### Summary of calculated density, Fermi velocity, lattice parameter a and formation energy in crystals of space group P-6m2 that contain tin

Below are 8 crystals of space group P-6m2 that contain tin with their density, Fermi velocity, lattice parameter a and formation energy, each calculated with PBE using CP2K 2026.2.

\begin{tabular}{lrrrr}
\hline
crystal & density (g/cm³) & mean Fermi velocity (×10⁵ m/s) & a (Å) & formation energy (eV/atom) \\
\hline
SrSnP & 4.5 & 6.028 & 4.78 & -0.4639 \\
CuPd2Sn & 8.7 & 5.988 & 3.95 & -0.0793 \\
Ag2AuSn & 10.9 & 11.644 & 3.13 & 0.0813 \\
CuAu2Sn & 11.5 & 9.096 & 3.89 & 0.0593 \\
AuPd2Sn & 11.7 & 6.208 & 3.22 & -0.1314 \\
AgAu2Sn & 11.4 & 7.561 & 4.37 & 0.0023 \\
Au2PdSn & 11.9 & 6.720 & 4.23 & 0.0044 \\
GaIr2Sn & 12.8 & 4.351 & 3.90 & -0.0669 \\
\hline
\end{tabular}

The Fermi velocity spans from 4.351 ×10⁵ m/s for GaIr2Sn to 11.644 ×10⁵ m/s for Ag2AuSn. If you sort the crystals by Fermi velocity, the formation energy mostly increases along with it, though a few crystals break the pattern. One exception is SrSnP, with a Fermi velocity of 6.028 ×10⁵ m/s and a formation energy of -0.4639 eV/atom, compared with GaIr2Sn, with a Fermi velocity of 4.351 ×10⁵ m/s and a formation energy of -0.0669 eV/atom. Its Fermi velocity is higher, but its formation energy is lower. Crystals that contain gold, 5 in this table, average 8.246 ×10⁵ m/s in Fermi velocity, while the others average 5.456 ×10⁵ m/s.